**Crystals of three elements: formation energies**

The formation energies shown below were computed for 19 crystals of three elements using SevenNet-l3i5 in SevenNet 0.13.0. The column for mean atomic mass is derived from the chemical formula rather than from the calculations.

```
crystal      structure  formation energy (eV/atom)  mean atomic mass (u)
WMoN2              P-6                     -0.2067                    77
BaBiO3            C2/m                     -1.8249                    79
NaTaO3            Amm2                     -2.6375                    50
CoNiPt6         P4/mmm                     -0.0723                   161
LuNbO4            P2/c                     -3.1117                    55
ScTl3F6          Fm-3m                     -2.6892                    77
Ag8O3F           P-3m1                     -0.1770                    77
LiNbO2        P6_3/mmc                     -2.3329                    33
Y4InCu3          Im-3m                     -0.2758                    83
NiIrSi    half-Heusler                      0.0020                    93
Sc3In5N8          Cmm2                     -0.5656                    51
TiSiO4           P-3m1                     -2.8457                    23
TiCd2O4           Pbam                     -1.8627                    48
In4AgPt         P4/mmm                     -0.1629                   127
Li2ZnCl4        spinel                     -1.5582                    32
Zr3NbO8           Pmmm                     -2.9957                    41
CoNi2Ru             Cc                      0.0858                    69
Al2SbAs          P-6m2                     -0.1198                    63
Mn2BiSb          P-6m2                      0.0698                   110
```

Crystals with a higher mean atomic mass tend to have a higher formation energy as well. Not every pair follows this pattern. Although LuNbO4 has a higher mean atomic mass than Li2ZnCl4, 55 u versus 32 u, its formation energy of -3.1117 eV/atom is lower than that of Li2ZnCl4, which is -1.5582 eV/atom. The highest formation energy in the table belongs to CoNi2Ru (0.0858 eV/atom), and the lowest to LuNbO4 (-3.1117 eV/atom).